Lattice parameter a, density of states near the Fermi level and density across a set of crystals of the Cu3Au type

Using VASP 6.6.1 at the PBEsol level, we computed the lattice parameter a, density of states near the Fermi level and density of 8 crystals of the Cu3Au type. The table collects these results. The column with the mean atomic mass comes straight from the formula, not from the calculations.

| crystal | a (Å) | DOS within 0.2 eV of the Fermi level (states/eV per atom) | mean atomic mass (u) | density (g/cm³) |
|---|---|---|---|---|
| GdSn3 | 4.6458 | 0.662 | 128 | 8.5 |
| ZnGa3 | 4.0597 | 0.331 | 69 | 6.8 |
| Ta3Sn | 4.1787 | 0.973 | 165 | 15.1 |
| Zn3Mo | 3.8089 | 0.253 | 73 | 8.8 |
| YNi3 | 3.7939 | 1.070 | 66 | 8.1 |
| ZnAg3 | 3.9991 | 0.269 | 97 | 10.1 |
| TiPd3 | 3.8659 | 0.574 | 92 | 10.6 |
| YTl3 | 4.6776 | 0.464 | 176 | 11.4 |

Crystals with a higher density mostly have a higher mean atomic mass as well, although this is a tendency rather than a strict rule. Compare TiPd3 with GdSn3. Although TiPd3 has the higher density of the two (10.6 g/cm³ against 8.5 g/cm³), its mean atomic mass of 92 u is lower than the 128 u of GdSn3. Although GdSn3 has the heavier atoms, it is less dense than TiPd3. This is entirely due to the volume per atom, which is 25.07 Å³ for GdSn3 and 14.44 Å³ for TiPd3. Density is mean atomic mass over volume per atom, so the extra room more than offsets the extra mass.